Films that contain zinc: ionisation energy, band gap and electron affinity

Each row of the table is one of 10 films that contain zinc. The columns give the ionisation energy, band gap and electron affinity. All entries were obtained with HSE06@PBE in GPAW 26.7.0. The calculations used structures relaxed earlier with PBE.

```
crystal,crystal structure,film,ionisation energy (eV),band gap (eV),electron affinity (eV)
ZnCdTeSe(11-20),R3m,19.7 Å,5.898,1.722,4.2
ZnSnO3(001),C2/m,18.0 Å,8.991,2.706,6.3
Zn2CdS3(100),I-4m2,7.9 Å,6.708,2.966,3.7
MgZn2O3(010),Imm2,19.6 Å,7.626,3.168,4.5
MgZn3O4(11-20),P3m1,6.6 Å,7.425,3.464,4.0
ZnTe(11-20),wurtzite,4.3 Å,6.157,3.478,2.7
Zn2TeS(11-20),R3m,4.1 Å,6.422,3.524,2.9
ZnS(110),zinc blende,5.8 Å,6.874,3.528,3.3
Zn2SeS(11-20),R3m,4.0 Å,6.759,3.648,3.1
MgZnSeS(11-20),P3m1,4.1 Å,7.051,4.044,3.0
```

MgZnSeS(11-20) has the largest band gap of the table, 4.044 eV. ZnCdTeSe(11-20) has the smallest, 1.722 eV. Where the band gap is larger, the electron affinity is mostly smaller. Zn2SeS(11-20) and ZnTe(11-20) go against this tendency. Zn2SeS(11-20) has the larger band gap, 3.648 eV against 3.478 eV. Yet its electron affinity is larger, 3.1 eV against 2.7 eV. The mean band gap is 3.542 eV for the 5 crystals that contain sulfur. For the rest it is 2.908 eV.